Here we look at 7 crystals that contain rhodium. The table shows their transverse speed of sound and bulk modulus. We calculated these values with SevenNet-l3i5, using SevenNet 0.13.0.

```
crystal	transverse speed of sound (km/s)	bulk modulus (GPa)
Al7Co4Rh3 (P3m1)	2.7	147
CoRh (WC type)	2.6	184
CoRhIr2 (C2/m)	2.6	291
Pd3Rh5W (Imm2)	2.4	239
Al4NiRh2Ir (Pmm2)	2.3	205
TaCo2Rh (P4/mmm)	2.2	218
CoAu2Rh (C2/m)	1.6	183
```

The transverse speed of sound and the bulk modulus do not follow each other in any clear way. Knowing one does not tell you the other in this table. The transverse speed of sound is highest for Al7Co4Rh3. Its value is 2.7 km/s. The transverse speed of sound is lowest for CoAu2Rh. Its value is 1.6 km/s.